## Ionisation energy, mean nearest-neighbour distance and electron affinity of single layers

Table entries give the ionisation energy, mean nearest-neighbour distance and electron affinity for 11 single layers. These values come from PBE calculations carried out in GPAW.

\begin{tabular}{lrrr}
\hline
crystal & ionisation energy (eV) & mean nearest-neighbour distance (Å) & electron affinity (eV) \\
\hline
ZrTiPtS6 & 6.162 & 2.4473 & 5.25 \\
LiBrO4 & 8.231 & 1.7336 & 5.11 \\
Pb4Se3S & 4.458 & 2.7890 & 3.16 \\
ZrTiPt2S8 & 6.020 & 2.4381 & 5.38 \\
BiCl3 & 7.783 & 2.7513 & 4.43 \\
Hf6TeSe10S & 5.468 & 2.6650 & 4.97 \\
Hf4Se5S3 & 5.720 & 2.6070 & 5.01 \\
SiGeSn2Se6S2 & 5.936 & 2.5134 & 5.55 \\
GaIn3Se4 & 5.843 & 2.6067 & 4.76 \\
MoS3 & 6.428 & 2.1963 & 5.38 \\
NiAsS3 & 5.111 & 2.3212 & 5.00 \\
\hline
\end{tabular}

Crystals with a larger mean nearest-neighbour distance tend to have a smaller electron affinity. SiGeSn2Se6S2 and LiBrO4 run against this tendency. SiGeSn2Se6S2 has the larger mean nearest-neighbour distance (2.5134 Å against 1.7336 Å), yet its electron affinity is larger (5.55 eV against 5.11 eV). The mean nearest-neighbour distance ranges from 1.7336 Å for LiBrO4 to 2.7890 Å for Pb4Se3S. With mean nearest-neighbour distances of 2.7890 Å and 2.7513 Å, Pb4Se3S and BiCl3 are close in mean nearest-neighbour distance. In electron affinity they are far apart, at 3.16 eV and 4.43 eV.